Band gap and effective electron mass of crystals that contain oxygen

The table below lists the band gap and effective electron mass of 10 crystals that contain oxygen, as calculated with r2SCAN in GPAW 26.7.0.

| crystal | band gap (eV) | electron mass (mₑ) |
|---|---|---|
| Hf3TiO8 (C222) | 3.50 | 1.03 |
| SrHfO3 (I4/mcm) | 4.66 | 0.61 |
| SnSiO4 (P-3m1) | 2.54 | 0.50 |
| InPO4 (P3_121) | 3.83 | 0.49 |
| CsKPO3F (Pnma) | 5.50 | 0.48 |
| LaLu5ScAlO12 (Cm) | 4.44 | 0.47 |
| CsCuO (I4/mmm) | 1.34 | 0.39 |
| BaSrCu4O4 (I-4m2) | 1.97 | 0.39 |
| ZnSiO3 (Cm) | 1.40 | 0.35 |
| Zn3CdO4 (Cm) | 0.74 | 0.14 |

A larger band gap is usually accompanied by a larger effective electron mass in this table. An exception is CsKPO3F compared with Hf3TiO8. Its band gap is larger: 5.50 eV versus 3.50 eV. Its effective electron mass is smaller: 0.48 mₑ versus 1.03 mₑ. The effective electron mass ranges from 0.14 mₑ for Zn3CdO4 to 1.03 mₑ for Hf3TiO8.